# Computed substitution energy and maximum gap near the Fermi level for bismuth-doped crystals

The table reports substitution energy and maximum gap near the Fermi level for 11 bismuth-doped crystals. These values were not measured but calculated, with PBE in VASP.

```
crystal	crystal structure	defect	substitution energy (eV)	max. gap near the Fermi level (eV)
HfSnO4	Pmn2_1	Bi-doped, cell of 24 atoms	2.54	1.7
ZnCdSnO4	Pmma	Bi-doped, cell of 28 atoms	2.10	0.7
SiO2	P4_2/mnm	Bi-doped, cell of 24 atoms	9.11	2.0
Sn3Se4S2	–	Bi-doped, sheet, cell of 27 atoms	0.97	0.9
Cd6SeS5	P3m1	Bi-doped, cell of 36 atoms	2.02	1.1
KMgF3	cubic perovskite	Bi-doped, cell of 35 atoms	7.46	4.8
Sn2SeS3	Ima2	Bi-doped, cell of 24 atoms	0.91	0.3
Al2Ga3As5	R3m	Bi-doped, cell of 30 atoms	1.21	0.3
Si4Ge	Cm	Bi-doped, cell of 30 atoms	1.54	0.5
Zr2HfTiO8	Pm	Bi-doped, cell of 48 atoms	6.33	1.8
Si4GeC5	P3m1	Bi-doped, cell of 40 atoms	6.04	1.2
```

A broad positive relation between substitution energy and maximum gap near the Fermi level is seen: the crystals with a higher substitution energy mostly show a larger maximum gap near the Fermi level. An exception to this tendency is provided by Bi-doped Si4Ge and Bi-doped Sn3Se4S2: Bi-doped Si4Ge has the higher substitution energy of the two (1.54 eV against 0.97 eV), yet its maximum gap near the Fermi level (0.5 eV) is smaller than that of Bi-doped Sn3Se4S2 (0.9 eV). Neutral defects are assumed throughout, and atoms added or removed are taken from or given to the pure elements.